For 12 selenium-doped crystals that contain tellurium, the gap between filled and empty levels and change in volume per atom were computed at the PBEsol level with the unnamed code. The results are collected in the table.

```
crystal      crystal structure                                                             defect  gap between filled and empty levels (eV)  change in volume (%)
Cu2HgSiTe4               I-42m                                         Se-doped, cell of 32 atoms                                      0.00                 -1.24
AlCdBiTe                   R3m                                         Se-doped, cell of 28 atoms                                      0.00                 -1.35
CdHgTeS                    R3m                                         Se-doped, cell of 28 atoms                                      0.00                 -1.41
InTe                    I4/mcm  Se-doped, +1% biaxial strain in the (001) plane, cell of 32 atoms                                      0.02                 -0.42
Ga4SnSb2Te               I-42m                                         Se-doped, cell of 32 atoms                                      0.06                 -1.24
SnPbTe2                   R-3m                                         Se-doped, cell of 28 atoms                                      0.20                 -1.08
MgCd2Hg2Te5              I-4m2                                         Se-doped, cell of 30 atoms                                      0.25                 -1.17
CdTe               zinc blende                                         Se-doped, cell of 32 atoms                                      0.61                 -1.16
NbAu3Te4                 P-43m                                         Se-doped, cell of 32 atoms                                      0.98                 -0.57
TaCu3Te4                 P-43m                                         Se-doped, cell of 32 atoms                                      0.99                 -0.78
CsRbIn2Te4                  C2                                         Se-doped, cell of 32 atoms                                      1.53                 -0.76
Ga2TeS2                 I4_1md                                         Se-doped, cell of 30 atoms                                      1.96                 -0.55
```

A mean gap between filled and empty levels of 0.08 eV is found for the 3 crystals that contain mercury, compared with 0.71 eV for the remainder. Where the gap between filled and empty levels is larger, the change in volume per atom is, as a rule, larger too. This tendency is not followed by Se-doped CdTe and Se-doped InTe. Although Se-doped CdTe has the larger gap between filled and empty levels (0.61 eV against 0.02 eV), its change in volume per atom is smaller (-1.16 % against -0.42 %).